For 11 films with (010) faces, ionisation energy, electron affinity and minimum direct gap were calculated with HSE06@PBE, using GPAW. The results are tabulated below. Structures were relaxed beforehand with PBE.

| crystal | crystal structure | film | ionisation energy (eV) | electron affinity (eV) | minimum direct gap (eV) |
|---|---|---|---|---|---|
| GeSnO4(010) | Cmmm | 13.3 Å | 8.813 | 6.525 | 2.3 |
| Li2AlGaO4(010) | C2/m | 5.8 Å | 7.605 | 2.826 | 4.8 |
| Ta2O5(010) | Pmmn | 13.1 Å | 6.835 | 3.949 | 3.9 |
| Ga3AlN4(010) | Cm | 8.0 Å | 6.619 | 3.567 | 3.1 |
| AlGa2InP4(010) | Cm | 5.9 Å | 6.070 | 4.236 | 1.8 |
| AlBN2(010) | Cm | 4.1 Å | 5.764 | 3.178 | 2.7 |
| AlGaSbAs(010) | Cm | 4.2 Å | 5.706 | 3.454 | 2.3 |
| MgSiSb2(010) | Pna2_1 | 4.5 Å | 5.394 | 3.980 | 1.4 |
| SiGe5(010) | Imm2 | 6.0 Å, H-capped | 5.091 | 3.216 | 2.1 |
| Al2GaSb3(010) | Imm2 | 19.8 Å | 4.997 | 3.848 | 1.5 |
| Si7Ge(010) | Cmm2 | 19.0 Å, H-capped | 4.690 | 3.698 | 1.2 |

Ionisation energy ranges from 4.690 eV for Si7Ge(010) to 8.813 eV for GeSnO4(010). Crystals with a larger minimum direct gap mostly have a higher ionisation energy as well. An exception: Ga3AlN4(010) has a larger minimum direct gap than GeSnO4(010) (3.1 eV, 2.3 eV), while its ionisation energy of 6.619 eV is lower than the 8.813 eV of GeSnO4(010). A further case runs against the trend. AlGa2InP4(010) has a minimum direct gap of 1.8 eV and an ionisation energy of 6.070 eV, while AlGaSbAs(010) has 2.3 eV and 5.706 eV, so AlGaSbAs(010) has the larger minimum direct gap of the two, yet its ionisation energy is lower. For the 3 crystals that contain oxygen, the mean ionisation energy comes to 7.751 eV. The other crystals give 5.541 eV.